## Crystals that contain aluminium: calculated volume per atom and formation energy

For 6 crystals that contain aluminium, the volume per atom and formation energy were determined by calculation. The method was rev-vdW-DF2 and the code was Quantum ESPRESSO.

| crystal | volume per atom (Å³) | formation energy (eV/atom) |
|---|---|---|
| AlB2Sb3 (Fmm2) | 25.4 | 0.79 |
| AlB2P3 (Cmcm) | 17.6 | 0.10 |
| Al3B5As8 (Pm) | 17.2 | 0.12 |
| AlB2N3 (Fmm2) | 10.9 | -1.00 |
| Al3Ga5N8 (Pmm2) | 10.9 | -0.52 |
| AlB5N6 (Amm2) | 9.9 | -1.08 |

In broad terms, the formation energy tends to be higher where the volume per atom is larger. One exception is AlB2P3 relative to Al3B5As8. The volume per atom is 17.6 Å³ for AlB2P3 and 17.2 Å³ for Al3B5As8, but the formation energy of AlB2P3, 0.10 eV/atom, is lower than the 0.12 eV/atom of Al3B5As8. Across the table, the volume per atom spans from 9.9 Å³ in AlB5N6 up to 25.4 Å³ in AlB2Sb3.